The calculations used PBE in the unnamed code and cover 7 crystals that contain hafnium. For each, the table gives the elastic constant C44 and effective electron mass.

```
crystal             C44 (GPa)  electron mass (mₑ)
Hf3Sn3N8 (P-6)          31.26                0.32
Hf3Ge3N8 (P-6)          34.79                0.33
SrHfAl2O6 (P4/mmm)     141.32                0.59
HfAl2SnO6 (P4/mmm)     126.34                0.48
Hf3Si3N8 (P-6)          33.43                0.43
CaHfAl2O6 (P4/mmm)     134.98                0.59
Zr4HfO10 (I4/m)         62.05                0.86
```

There is a tendency for the elastic constant C44 to be higher where the effective electron mass is larger. A departure from this pattern appears for Zr4HfO10 and SrHfAl2O6. The effective electron mass is larger for Zr4HfO10 (0.86 mₑ) than for SrHfAl2O6 (0.59 mₑ), yet the elastic constant C44 is lower for Zr4HfO10 (62.05 GPa) than for SrHfAl2O6 (141.32 GPa). The elastic constant C44 does not change in one direction along the series Hf3Si3N8 33.43 GPa, Hf3Ge3N8 34.79 GPa, Hf3Sn3N8 31.26 GPa, in which a single element moves down its group.